### Calculated band gap, volume per atom and density of crystals of three elements

The band gap, volume per atom and density of 11 crystals of three elements were computed with LDA in Quantum ESPRESSO 7.5. The table collects the results. Mean atomic masses are taken from the formulas, not from the calculations.

```
crystal    structure  band gap (eV)  volume per atom (Å³)  mean atomic mass (u)  density (g/cm³)
YInCu4         F-43m          0.000                  14.5                  76.3              8.8
InAg2Au        P-3m1          0.000                  17.4                 131.9             12.6
In2Pt8Se      P4/mmm          0.000                  15.9                 169.9             17.7
Ta2NbN3          P-6          0.000                  11.0                  82.8             12.5
La2Co3Cu3       Pmmm          0.000                  14.5                  80.7              9.2
NaAu3S2        Fd-3m          0.167                  19.2                 113.0              9.8
MoSeS            R3m          0.610                  17.9                  69.0              6.4
SrMg2As2       P-3m1          1.179                  23.8                  57.2              4.0
MgSiN2          P3m1          1.841                  10.6                  20.1              3.2
Li8SnO6       P6_3cm          2.524                   9.4                  18.0              3.2
CsK3Cl4        Im-3m          4.893                  26.3                  49.0              3.1
```

Where the band gap is larger, the density is usually lower. For NaAu3S2 and YInCu4 the order is not as expected. NaAu3S2 has a larger band gap (0.167 eV against 0.000 eV) and a higher density (9.8 g/cm³ against 8.8 g/cm³). The 3 crystals that contain indium have a mean band gap of 0.000 eV. The others have a mean of 1.402 eV. The band gaps here come from LDA, which usually gives values smaller than measured ones.